Table of Poisson's ratio and minimum optical phonon frequency for crystals that contain antimony

Below are calculated values of Poisson's ratio and minimum optical phonon frequency for 14 crystals that contain antimony. All calculations used PBE in VASP.

| crystal | structure | Poisson's ratio | min. optical phonon at Γ (cm⁻¹) |
|---|---|---|---|
| AlIn2SbAs2 | I-4m2 | 0.278 | 40.98 |
| Ga3InSb2As2 | Amm2 | 0.252 | 35.40 |
| Ga4SbAsP2 | P-42m | 0.232 | 71.28 |
| ScPtSb | half-Heusler | 0.294 | 148.64 |
| AlGa2Sb2As | Imm2 | 0.243 | 51.59 |
| Al4SbP3 | Amm2 | 0.259 | 62.01 |
| Al3Ga2InSb6 | P31m | 0.255 | 40.53 |
| GaIn2SbAs2 | P-3m1 | 0.353 | 49.14 |
| In4SbP3 | P-43m | 0.283 | 53.32 |
| ScAlSb2 | R3m | 0.401 | 30.96 |
| Sb7As | R3m | 0.245 | 44.31 |
| In3SbAsP | Cm | 0.277 | 45.11 |
| RuSb4 | P2_1/c | 0.348 | 54.74 |
| NaLaSbI | P4/mmm | 0.267 | 25.41 |

The Poisson's ratio does not follow the minimum optical phonon frequency in any clear way here. The extremes of Poisson's ratio are 0.401 for ScAlSb2 and 0.232 for Ga4SbAsP2.